Crystals that contain cadmium: mean nearest-neighbour distance, formation energy and minimum direct gap

The table below gives the mean nearest-neighbour distance, formation energy and minimum direct gap of 13 crystals that contain cadmium, calculated with r2SCAN+rVV10 in the unnamed plane-wave code.

```
crystal    structure  mean nearest-neighbour distance (Å)  formation energy (eV/atom)  minimum direct gap (eV)
ZnCd2O3         Imm2                                2.037                      -1.327                      0.2
ZnCd2S3         Imm2                                2.396                      -0.892                      1.7
CdSnO2        P2_1/m                                2.109                      -1.283                      1.3
CdCo2O4         Pmmn                                1.937                      -1.362                      1.2
Cd2SeS        P4/nmm                                2.704                      -0.725                      1.1
MgCdTe2          R3m                                2.797                      -0.768                      1.8
SrCd3O4        Pm-3m                                2.402                      -1.701                      0.7
MgCdTe2           Cm                                2.794                      -0.766                      2.0
Cd2AsI          P3m1                                2.667                      -0.393                      0.2
ZnCdO2         P-4m2                                2.027                      -1.396                      0.3
MgCdPb2O4       I4mm                                2.175                      -1.421                      0.6
CdS         wurtzite                                2.532                      -0.841                      1.6
MgCdTe2        P-4m2                                2.795                      -0.767                      2.0
```

Of all the crystals listed, MgCdTe2 (R3m) has the largest mean nearest-neighbour distance (2.797 Å) and CdCo2O4 the smallest (1.937 Å). You will see that mean nearest-neighbour distance and formation energy tend to rise together: where the mean nearest-neighbour distance is larger, the formation energy is mostly higher as well. The tendency does not hold everywhere. Take MgCdTe2 (R3m) and Cd2AsI: MgCdTe2 (R3m) has the larger mean nearest-neighbour distance, 2.797 Å against 2.667 Å, but its formation energy of -0.768 eV/atom is lower than the -0.393 eV/atom of Cd2AsI. The same thing happens for SrCd3O4 and ZnCd2O3. Although SrCd3O4 has the larger mean nearest-neighbour distance of the two (2.402 Å compared with 2.037 Å), its formation energy (-1.701 eV/atom) is lower than that of ZnCd2O3 (-1.327 eV/atom). A similar mean nearest-neighbour distance does not mean a similar formation energy. For ZnCd2S3 the values are 2.396 Å and -0.892 eV/atom, for SrCd3O4 they are 2.402 Å and -1.701 eV/atom.